This table summarises the volume per atom and formation energy of 8 crystals of four elements. The values are not measured but were calculated with PBE in VASP.

| crystal | structure | volume per atom (Å³) | formation energy (eV/atom) |
|---|---|---|---|
| Ta2NbSiO8 | P-4m2 | 10.6 | -2.198 |
| CoNi2Cu4Ir | Pm | 12.0 | 0.051 |
| Co2Ni2As3P | Pmm2 | 13.7 | -0.306 |
| Li2PH2Cl | Pm | 14.9 | -0.635 |
| SmMn6Ge2Sn4 | P6/mmm | 16.8 | -0.196 |
| Zr5HfTi4Si6 | Amm2 | 17.5 | -0.852 |
| TiGe3As4O2 | P1 | 22.9 | -0.509 |
| Dy8AlGa2Co | Cmc2_1 | 25.3 | -0.369 |

No clear relation between the formation energy and the volume per atom is evident in this table.